The table below lists the mean nearest-neighbour distance and effective electron mass of 13 crystals that contain zinc, all calculated with PBE+D3(BJ) in SIESTA.

| crystal | structure | mean nearest-neighbour distance (Å) | electron mass (mₑ) |
|---|---|---|---|
| ZnGeN2 | Pna2_1 | 1.92 | 0.2 |
| ZnSnO3 | R3c | 2.03 | 0.2 |
| Mg7ZnO8 | P2/m | 2.11 | 0.3 |
| Zn5CdS6 | P3m1 | 2.33 | 0.2 |
| ZnHgS2 | P6_3mc | 2.38 | 0.1 |
| MgZn2CdS4 | P3m1 | 2.39 | 0.2 |
| ZnIn2S4 | spinel | 2.45 | 0.1 |
| ZnIn4HgS8 | F-43m | 2.51 | 0.1 |
| ZnIn2Se4 | I-42m | 2.54 | 0.1 |
| ZnIn2Se4 | Ama2 | 2.55 | 0.1 |
| Zn2BeHgTe4 | C2 | 2.62 | 0.1 |
| MgZn2CdTe4 | Cm | 2.67 | 0.1 |
| ZnIn2Te4 | I-42m | 2.75 | 0.1 |

There is a tendency in the table: a larger effective electron mass mostly comes with a smaller mean nearest-neighbour distance. An example that breaks the trend is Mg7ZnO8, which has a larger effective electron mass than ZnGeN2 (0.3 mₑ and 0.2 mₑ) but a mean nearest-neighbour distance that is larger (2.11 Å and 1.92 Å). ZnIn2Te4 has the largest mean nearest-neighbour distance in the table, at 2.75 Å, and ZnGeN2 has the smallest mean nearest-neighbour distance, at 1.92 Å.